## Mean nearest-neighbour distance and band gap of crystals that contain oxygen

Here are mean nearest-neighbour distance and band gap for 8 crystals that contain oxygen. Every value was calculated with PBEsol, using VASP.

```
crystal            mean nearest-neighbour distance (Å)  band gap (eV)
ZrHf5O2 (C2)                                    2.2230           0.00
Nb6WC2O5 (P3m1)                                 2.2008           0.00
HfTa2VO8 (C222)                                 1.9987           0.00
VGaO3 (R3c)                                     1.9302           0.00
HfMoN2O2 (C2/m)                                 1.9144           0.69
LaFeAs2O6 (R3m)                                 1.8784           0.98
HfSi2GeO8 (I-4m2)                               1.6991           1.61
NaClO4 (Cmcm)                                   1.6108           5.60
```

Mostly, the crystals with a larger band gap show a smaller mean nearest-neighbour distance.

Band gaps calculated with PBEsol are usually smaller than measured ones.